## Computed band gap, electron affinity and ionisation energy across films with (110) faces

Here are 12 films with (110) faces, with their band gap, electron affinity and ionisation energy as calculated with HSE06 using VASP 6.6.1. The atoms sit where a prior relaxation with r2SCAN placed them.

```
crystal	crystal structure	film	band gap (eV)	electron affinity (eV)	ionisation energy (eV)
SnTe(110)	rock salt	4.5 Å	1.359	3.54	4.90
NbN(110)	I4_1md	7.1 Å	0.544	2.42	2.97
Ca2AuBi(110)	Heusler	10.6 Å	0.403	2.95	3.35
CdGeAs2(110)	I-42d	6.4 Å	1.046	4.50	5.55
AlN(110)	zinc blende	9.3 Å	3.896	2.59	6.49
Mg2Si(110)	antifluorite	4.5 Å	1.113	2.95	4.06
AlP(110)	zinc blende	13.5 Å	1.800	4.38	6.18
InN(110)	zinc blende	10.6 Å	1.055	4.73	5.79
MgScGa(110)	half-Heusler	6.8 Å	0.178	3.88	4.06
ScAlN2(110)	P4/mmm	6.4 Å	2.283	1.92	4.21
CuI(110)	zinc blende	8.4 Å	3.047	2.56	5.61
PbSe(110)	rock salt	8.8 Å	1.720	3.32	5.04
```

Where the ionisation energy is higher, the band gap is mostly larger too. InN(110) and ScAlN2(110) go against this tendency. InN(110) has the higher ionisation energy (5.79 eV against 4.21 eV), yet its band gap is smaller than that of ScAlN2(110): 1.055 eV compared with 2.283 eV. For band gap, the 3 crystals that contain aluminium average 2.660 eV, against 1.163 eV for the others. AlN(110) tops the list for band gap with 3.896 eV, while MgScGa(110) comes last with 0.178 eV. In ionisation energy, CdGeAs2(110) and CuI(110) hardly differ (5.55 eV and 5.61 eV), yet the band gap of CdGeAs2(110) is 1.046 eV while that of CuI(110) is 3.047 eV.